Data on crystals of three elements: mean nearest-neighbour distance, bulk modulus and shear modulus

Listed here are 9 crystals of three elements with their mean nearest-neighbour distance, bulk modulus and shear modulus, all calculated with PBE using the unnamed code.

| crystal | mean nearest-neighbour distance (Å) | bulk modulus (GPa) | shear modulus (GPa) |
|---|---|---|---|
| Cs4PBr (R-3m) | 3.5581 | 7.50 | 4 |
| LiNi2Sn (Heusler) | 2.6020 | 110.48 | 26 |
| Ga2SbP (P-4m2) | 2.5158 | 55.89 | 36 |
| WMo3N4 (C2/m) | 2.1744 | 356.14 | 228 |
| Ti5SnN6 (C2/m) | 2.1329 | 231.32 | 149 |
| AlGa6N7 (C2/m) | 2.0988 | 215.71 | 147 |
| AlIn2N3 (Cm) | 2.0171 | 142.10 | 69 |
| NaCuO2 (C2/m) | 1.9917 | 63.20 | 30 |
| Cu3AgO2 (R-3m) | 1.9188 | 65.98 | 10 |

Of the crystals listed, Cs4PBr has the largest mean nearest-neighbour distance (3.5581 Å) and Cu3AgO2 the smallest mean nearest-neighbour distance (1.9188 Å). Within this set of crystals, the bulk modulus cannot be read off from the mean nearest-neighbour distance.